The table gives elastic constant C13, transverse speed of sound and elastic constant C33 for 10 crystals that contain aluminium, calculated with r2SCAN in the unnamed plane-wave code.

| crystal | structure | C13 (GPa) | transverse speed of sound (km/s) | C33 (GPa) |
|---|---|---|---|---|
| Ti3AlN4 | R-3m | 154.6 | 6.3 | 566.60 |
| YAl2N3 | P-3m1 | 86.0 | 5.1 | 527.09 |
| Al3CuIr | P3m1 | 72.2 | 3.4 | 329.66 |
| Al6Ni3PtRu2 | P4/mmm | 134.7 | 3.5 | 323.40 |
| LaScAl2O6 | P-3m1 | 158.9 | 3.9 | 291.14 |
| AlCuIrRu | P4mm | 210.1 | 2.9 | 253.83 |
| Al3Ga2InAs6 | P31m | 32.0 | 3.0 | 153.41 |
| AlGa2As3 | I-4m2 | 51.9 | 3.1 | 116.77 |
| Al4SbAs2P | P-42m | 53.1 | 3.4 | 111.94 |
| Al3CuP2Te2 | P-4m2 | 54.8 | 3.0 | 102.04 |

Ti3AlN4 has the highest transverse speed of sound in the table, at 6.3 km/s, and AlCuIrRu the lowest, at 2.9 km/s. A higher elastic constant C33 tends to go with a higher transverse speed of sound, though not in every case. One exception: AlCuIrRu has a higher elastic constant C33 than Al4SbAs2P, 253.83 GPa against 111.94 GPa, but a lower transverse speed of sound, 2.9 km/s against 3.4 km/s. Al3CuIr is another exception. It has the higher elastic constant C33 (329.66 GPa against 291.14 GPa for LaScAl2O6), yet its transverse speed of sound is lower, at 3.4 km/s against 3.9 km/s.